# Computed bulk modulus, mean nearest-neighbour distance and band gap for crystals that contain caesium

Using PBEsol in VASP, we calculated the bulk modulus, mean nearest-neighbour distance and band gap of 10 crystals that contain caesium, and the results are listed below. Unlike the other columns, the mean atomic mass comes straight from the formula rather than from the calculations.

```
crystal             structure  bulk modulus (GPa)  mean atomic mass (u)  mean nearest-neighbour distance (Å)  band gap (eV)
CsHgCl3      cubic perovskite                34.4                 87.97                                2.857          0.000
CsRb                CsCl type                 2.4                109.19                                5.002          0.000
CsBiTe2                  R-3m                27.2                149.27                                3.301          1.016
Cs2Pb2O3                 R-3m                22.2                104.03                                2.465          1.200
Cs2TeBr3Cl3              Fmm2                11.0                 82.16                                2.869          2.098
Cs3CdCl5               I4/mcm                12.6                 76.49                                2.901          3.554
Cs2NaBr3                P-3m1                14.3                 88.09                                3.331          3.984
Cs3LiF4                 Pm-3m                28.1                 60.21                                2.884          4.267
CsCaBr3      cubic perovskite                22.3                 82.54                                3.057          4.389
CsSbF6                    R-3                11.4                 46.08                                2.059          5.151
```

Crystals with a higher mean atomic mass tend to have a smaller band gap, though there are exceptions. Exceptions exist. For Cs2Pb2O3, the mean atomic mass is 104.03 u and the band gap 1.200 eV, for CsHgCl3 they are 87.97 u and 0.000 eV, so the mean atomic mass of Cs2Pb2O3 is higher while its band gap is larger. A similar mean atomic mass does not guarantee a similar band gap. For Cs2TeBr3Cl3 the values are 82.16 u and 2.098 eV, for CsCaBr3 they are 82.54 u and 4.389 eV.